### Calculated band gaps of crystals of space group I-4m2

The values below are calculated, not measured. They give the band gaps of 12 crystals of space group I-4m2, from PBE runs in VASP. Before these calculations, all structures had been relaxed with r2SCAN. Note one point about the mean atomic mass. It is taken from the formula, not calculated.

```
crystal,mean atomic mass (u),band gap (eV)
AlB2N3,15,3.256
AlB2P3,24,0.635
Sc2AsPO8,27,4.254
LaTaSiGeO8,46,3.200
ZrTiNb2N4,48,0.000
La3Ti2N3O4,52,1.015
Si2Ge3Sn,65,0.201
ZrHf2TiN4,69,0.000
ZrTiW2N4,70,0.000
CsNaPdI2Br4,93,0.485
CuPtTeS,105,0.000
GeBi2Te2S2,116,0.000
```

The mean atomic mass and the band gap tend to move in opposite ways. A higher mean atomic mass usually comes with a smaller band gap. Compare CsNaPdI2Br4 and ZrTiNb2N4: mean atomic mass 93 u and 48 u, band gap 0.485 eV and 0.000 eV. Here the crystal with the higher mean atomic mass has the larger band gap, against the trend. LaTaSiGeO8 and AlB2P3 also break the trend. The mean atomic mass of LaTaSiGeO8 is higher, at 46 u against 24 u. But the band gap of LaTaSiGeO8 is larger, at 3.200 eV against 0.635 eV. The mean band gap is 2.823 eV for the 3 crystals that contain oxygen, and 0.509 eV for the rest. Not every crystal here may be possible to make. Calculations of this kind cannot tell, and some are known only on paper.